Calculated density, formation energy and mean nearest-neighbour distance for crystals of four elements

Below are density, formation energy and mean nearest-neighbour distance of 11 crystals of four elements. None of the values is measured. They were computed in GPAW 26.7.0 with PBE. Unlike the other columns, the mean atomic mass is taken from the formula.

\begin{tabular}{lrrrr}
\hline
crystal & mean atomic mass (u) & density (g/cm³) & formation energy (eV/atom) & mean nearest-neighbour distance (Å) \\
\hline
Cs2Rb2PCl (R-3m) & 83.9 & 2.872 & -0.766 & 3.47 \\
K2HgSnCl6 (P4/mmm) & 61.0 & 3.132 & -1.286 & 2.88 \\
Cs2NaAuCl6 (I4/mmm) & 69.8 & 3.553 & -1.325 & 2.70 \\
Ti2VMoSi4 (Pmm2) & 44.4 & 5.087 & -0.384 & 2.60 \\
NaFeNiAs2 (I-4m2) & 57.5 & 5.405 & -0.308 & 2.50 \\
Zr2SnPbH6 (Amm2) & 51.4 & 6.902 & -0.158 & 1.98 \\
AuGe2SbTe5 (P3m1) & 122.4 & 7.279 & -0.045 & 2.94 \\
ZrHfTi2Ge4 (Pmm2) & 82.0 & 7.670 & -0.488 & 2.67 \\
TiNi6SiGe5 (P-6m2) & 60.9 & 7.687 & -0.373 & 2.43 \\
ZrInCuBi (P4/nmm) & 119.6 & 9.308 & -0.133 & 2.88 \\
NiCuAg4Sn2 (Pm) & 98.9 & 9.375 & 0.043 & 2.80 \\
\hline
\end{tabular}

Sorting by density roughly sorts by formation energy too. The crystals with a higher density mostly show a higher formation energy. Not every pair fits. For ZrHfTi2Ge4, the density is 7.670 g/cm³, higher than the 5.405 g/cm³ of NaFeNiAs2. Its formation energy of -0.488 eV/atom is lower than the -0.308 eV/atom of NaFeNiAs2.